# Calculated work function and density of states near the Fermi level of films with (010) faces that contain silicon

Listed here are 10 films with (010) faces that contain silicon together with their work function and density of states near the Fermi level, each value having been calculated at the LDA level in CP2K. All calculations start from geometries that had been relaxed with PBEsol.

| crystal | crystal structure | film | work function (eV) | DOS within 0.2 eV of the Fermi level (states/eV per atom) |
|---|---|---|---|---|
| NiSi(010) | Pmmn | 6.5 Å | 4.95 | 0.35 |
| CoNiSiGe(010) | P2_1/m | 4.9 Å | 4.69 | 0.64 |
| Ni2SiGe(010) | Pmn2_1 | 10.5 Å | 4.66 | 0.43 |
| Ti2VSi3(010) | Amm2 | 7.5 Å | 4.64 | 0.74 |
| ZrTiSi4(010) | Amm2 | 7.2 Å | 4.59 | 0.64 |
| TiNiSi(010) | Pnma | 7.3 Å | 4.56 | 1.06 |
| TiVSi2(010) | Cmmm | 6.3 Å | 4.18 | 0.81 |
| ZrTiSi2(010) | Pmc2_1 | 5.1 Å | 4.18 | 1.17 |
| TiMoSi2(010) | P-6m2 | 4.4 Å | 3.94 | 0.90 |
| ZrSi(010) | Cmcm | 14.8 Å | 3.59 | 0.71 |

As a rule, those crystals whose work function is larger have a density of states near the Fermi level that is lower. Not every crystal fits. TiNiSi(010) has a larger work function than ZrSi(010) (4.56 eV against 3.59 eV), but a higher density of states near the Fermi level (1.06 states/eV per atom against 0.71 states/eV per atom). Among the crystals in the table, ZrTiSi2(010) has the highest density of states near the Fermi level, at 1.17 states/eV per atom, while NiSi(010) has the lowest, at 0.35 states/eV per atom. With work functions of 4.59 eV and 4.56 eV, ZrTiSi4(010) and TiNiSi(010) are almost alike in this respect, whereas their densities of states near the Fermi level, 0.64 states/eV per atom and 1.06 states/eV per atom, are clearly apart. A mean density of states near the Fermi level of 0.89 states/eV per atom is found for the 6 entries that contain titanium, against 0.53 states/eV per atom for the rest of the table.